For 8 crystals that contain lead, the table gives the volume per atom and minimum direct gap as calculated with PBE+D3(BJ) in GPAW 26.7.0.

```
crystal             structure  volume per atom (Å³)  minimum direct gap (eV)
K2Pb3C3O9F2          P6_3/mmc                15.035                    3.419
Sr2SnPbF8                P4mm                16.349                    3.416
CsPbF3       cubic perovskite                22.971                    2.784
ZrPbBr2O2                P4mm                20.378                    2.174
PbO                    Pmn2_1                19.049                    1.820
SnPbO2                   P4mm                18.511                    1.736
SnPbBr6                    R3                34.027                    1.673
Pb2TeSe                 P-4m2                43.531                    0.793
```

Of all entries, K2Pb3C3O9F2 has the largest minimum direct gap and Pb2TeSe the smallest minimum direct gap, with 3.419 eV and 0.793 eV. As a tendency, a smaller minimum direct gap is found together with a larger volume per atom. CsPbF3 runs against this tendency: its volume per atom is larger than that of SnPbO2 (22.971 Å³ vs. 18.511 Å³), but its minimum direct gap is larger (2.784 eV vs. 1.736 eV). Averaged over the 3 crystals that contain fluorine, the minimum direct gap is 3.206 eV. The remaining crystals average 1.639 eV. Calculations of this kind do not establish that each of these crystals can be prepared, and some are purely hypothetical.